For 21 crystals of space group R-3m, the density of states near the Fermi level and mean nearest-neighbour distance were calculated with rSCAN using VASP and are given below. Unlike the other columns, the mean atomic mass is derived directly from the formula rather than calculated.

```
crystal	mean atomic mass (u)	DOS within 0.2 eV of the Fermi level (states/eV per atom)	mean nearest-neighbour distance (Å)
IrMo	144.09	0.77	2.75
Sc2GeTe2Se2	82.24	0.73	2.67
W2Mo3	131.11	0.73	2.70
Al4AgPtRu2	76.63	0.56	2.59
In4CoAu	119.20	0.56	2.66
Ba2N	96.22	0.54	2.75
CrMoC2	42.99	0.43	2.12
Nb5C2N3	53.06	0.42	2.20
Ti3Nb2N5	39.94	0.41	2.13
Zr2Hf2VN5	66.04	0.40	2.21
MgSiAs2	50.56	0.37	2.60
In2CN	63.91	0.34	2.35
TaCrC2	64.24	0.34	2.15
Ti2CN	30.44	0.32	2.12
ReB3	54.66	0.32	1.83
Zr2Hf2NbN5	70.24	0.31	2.24
Zr2Hf3N5	78.80	0.30	2.25
Zr2CN	52.12	0.25	2.30
CrB3	21.11	0.17	1.82
MoB3	32.09	0.11	1.87
Bi	208.98	0.08	3.08
```

With 3.08 Å, the mean nearest-neighbour distance of Bi is the largest in the table. That of CrB3, 1.82 Å, is the smallest. Crystals with a larger mean nearest-neighbour distance tend to have a higher mean atomic mass as well. The tendency is not followed by MgSiAs2 and Zr2Hf2VN5. Although the mean nearest-neighbour distance of MgSiAs2 is larger (2.60 Å against 2.21 Å), its mean atomic mass is lower than that of Zr2Hf2VN5 (50.56 u against 66.04 u). Likewise, Ti3Nb2N5 is found to have a larger mean nearest-neighbour distance than ReB3, 2.13 Å as opposed to 1.83 Å, while its mean atomic mass is nevertheless lower, with 39.94 u for Ti3Nb2N5 and 54.66 u for ReB3.